# Calculated change in volume per atom and substitution energy of point defects in crystals that contain oxygen

All values in the table were calculated with SevenNet-l3i5 using SevenNet 0.13.0. They cover the change in volume per atom and substitution energy of 8 point defects in crystals that contain oxygen.

| crystal | crystal structure | defect | change in volume (%) | substitution energy (eV) |
|---|---|---|---|---|
| GeSnO4 | Cmmm | Cl-doped, cell of 24 atoms | 7.2 | 2.78 |
| SiO2 | rutile | Cd-doped, cell of 48 atoms | 4.9 | 9.80 |
| Cu2O | Pn-3m | Te-doped, cell of 24 atoms | 3.6 | 0.55 |
| Ta2Cd2O7 | Fd-3m | Tl-doped, cell of 44 atoms | 0.7 | 0.87 |
| ScAlO3 | R32 | N-doped, cell of 40 atoms | 0.5 | 4.93 |
| MgCu2O3 | Pmmn | C-doped, cell of 48 atoms | -0.4 | 4.84 |
| CaLa2SnO6 | R-3 | Sb-doped, cell of 40 atoms | -0.7 | 1.34 |
| LaCuSeO | P4/nmm | Ti-doped, cell of 32 atoms | -2.3 | 2.46 |

The highest substitution energy belongs to Cd-doped SiO2 and the lowest substitution energy to Te-doped Cu2O. No systematic dependence of the change in volume per atom on the substitution energy is apparent.

The energies refer to neutral defects and to atoms taken from or given to the pure elements.